We calculated the maximum gap near the Fermi level and defect formation energy of 14 point defects in crystals that contain indium with r2SCAN, using VASP, and collect the results here.

<table>
<tr><th>crystal</th><th>crystal structure</th><th>defect</th><th>max. gap near the Fermi level (eV)</th><th>defect formation energy (eV)</th></tr>
<tr><td>ScAlInN3</td><td>P3m1</td><td>N vacancy (next to 3 In and 3 Sc), cell of 23 atoms</td><td>1.6</td><td>3.347</td></tr>
<tr><td>AlGa3In4N8</td><td>P3m1</td><td>In-on-Ga antisite (site 3 of 3), cell of 48 atoms</td><td>0.3</td><td>0.827</td></tr>
<tr><td>ScInCdO4</td><td>R3m</td><td>Sc-on-Cd antisite, cell of 49 atoms</td><td>2.0</td><td>-5.412</td></tr>
<tr><td>ScInN2</td><td>Pmm2</td><td>In-on-Sc antisite (site 3 of 3), cell of 24 atoms</td><td>1.8</td><td>4.308</td></tr>
<tr><td>In2O3</td><td>R-3c</td><td>O vacancy, cell of 39 atoms</td><td>1.4</td><td>4.240</td></tr>
<tr><td>AlGaIn2Sb4</td><td>P-4m2</td><td>Al-on-Ga antisite, cell of 32 atoms</td><td>0.5</td><td>-0.107</td></tr>
<tr><td>In6As5P</td><td>Cm</td><td>In vacancy (site 5 of 6), cell of 35 atoms</td><td>0.3</td><td>3.982</td></tr>
<tr><td>Sc5InN6</td><td>P-3m1</td><td>In-on-Sc antisite (site 3 of 3), cell of 36 atoms</td><td>1.1</td><td>4.751</td></tr>
<tr><td>Al2GaInN4</td><td>P-42m</td><td>N interstitial, cell of 65 atoms</td><td>1.4</td><td>3.800</td></tr>
<tr><td>ScAlIn3N5</td><td>R3m</td><td>N vacancy (site 2 of 5), cell of 29 atoms</td><td>1.1</td><td>2.041</td></tr>
<tr><td>ScInO3</td><td>R3m</td><td>O vacancy (site 1 of 3), cell of 34 atoms</td><td>1.9</td><td>6.667</td></tr>
<tr><td>Al2GaInO6</td><td>Cm</td><td>F interstitial, cell of 31 atoms</td><td>1.8</td><td>-0.240</td></tr>
<tr><td>InBSbP</td><td>R3m</td><td>B vacancy, cell of 27 atoms</td><td>0.4</td><td>1.012</td></tr>
<tr><td>Al2GaIn2P5</td><td>R3m</td><td>In-on-Al antisite (site 1 of 2), cell of 30 atoms</td><td>1.5</td><td>0.694</td></tr>
</table>

Crystals that contain oxygen, 4 in this table, average 1.8 eV in maximum gap near the Fermi level, while the others average 1.0 eV. Across the table, the defect formation energy does not follow the maximum gap near the Fermi level in any obvious way.

The defect energies are for neutral defects, with atoms exchanged with the pure elements.